### Density and mean nearest-neighbour distance for a set of crystals that contain tantalum

Using PET-OMat-S in UPET, I worked out the density and mean nearest-neighbour distance for 9 crystals that contain tantalum, and these calculated values make up the table below. The mean atomic mass is fixed by the formula, so it is not one of the calculated results.

\begin{tabular}{lrrrr}
\hline
crystal & structure & mean atomic mass (u) & density (g/cm³) & mean nearest-neighbour distance (Å) \\
\hline
Ta3NbN4O4 & P1 & 63.0 & 9.56 & 2.0394 \\
HfTaNb2N4 & P3m1 & 75.2 & 11.31 & 2.2219 \\
LaScTa2S8 & Cm & 66.9 & 4.50 & 2.4133 \\
TaSi & rock salt & 104.5 & 10.14 & 2.5771 \\
TaNbN2 & P2/m & 75.5 & 11.38 & 2.1530 \\
TaNb3Co12 & P4/mmm & 72.9 & 10.03 & 2.5740 \\
TaNb3N4 & R-3m & 64.5 & 9.71 & 2.2086 \\
TaV2Mn3Sn2 & Amm2 & 85.6 & 9.14 & 2.6436 \\
SrTaNO2 & I4/mcm & 62.9 & 7.88 & 2.1620 \\
\hline
\end{tabular}

TaV2Mn3Sn2 comes out with the largest mean nearest-neighbour distance in the table, 2.6436 Å, whilst Ta3NbN4O4 has the smallest mean nearest-neighbour distance, 2.0394 Å. On the whole, crystals with a higher mean atomic mass also have a larger mean nearest-neighbour distance, although the pattern is not perfect. TaNbN2 and LaScTa2S8 are a case where the tendency fails, since TaNbN2 has the higher mean atomic mass (75.5 u compared with 66.9 u) but a mean nearest-neighbour distance that is smaller (2.1530 Å compared with 2.4133 Å).